Films that contain silicon: calculated mean nearest-neighbour distance and surface energy

This table summarises the mean nearest-neighbour distance and surface energy of 8 films that contain silicon. Each value comes from a MACE-MPA-0 calculation run in MACE.

\begin{tabular}{lrrrr}
\hline
crystal & crystal structure & film & mean nearest-neighbour distance (Å) & surface energy (J/m²) \\
\hline
TiVSi4(110) & F222 & 8.1 Å & 2.454 & 2.27 \\
FeSi(110) & CsCl type & 17.4 Å & 2.363 & 1.73 \\
NiSi2(311) & fluorite & 19.5 Å & 2.330 & 1.36 \\
Ni2SiGe(001) & P2\_1 & 9.2 Å & 2.316 & 0.98 \\
Si3GeSnC3(11-20) & R3m & 5.0 Å & 1.934 & 1.16 \\
MgSiN2(110) & I-42d & 11.4 Å & 1.811 & 2.26 \\
ThSiO4(110) & I4\_1/amd & 10.1 Å & 1.773 & 1.11 \\
NbSi2BiO8(100) & I-4m2 & 10.3 Å & 1.740 & 0.40 \\
\hline
\end{tabular}

Crystals with a larger mean nearest-neighbour distance generally have a higher surface energy as well, although the trend is not without exceptions. NiSi2(311) and MgSiN2(110) go against this tendency. NiSi2(311) has the larger mean nearest-neighbour distance (2.330 Å against 1.811 Å), yet its surface energy is lower (1.36 J/m² against 2.26 J/m²).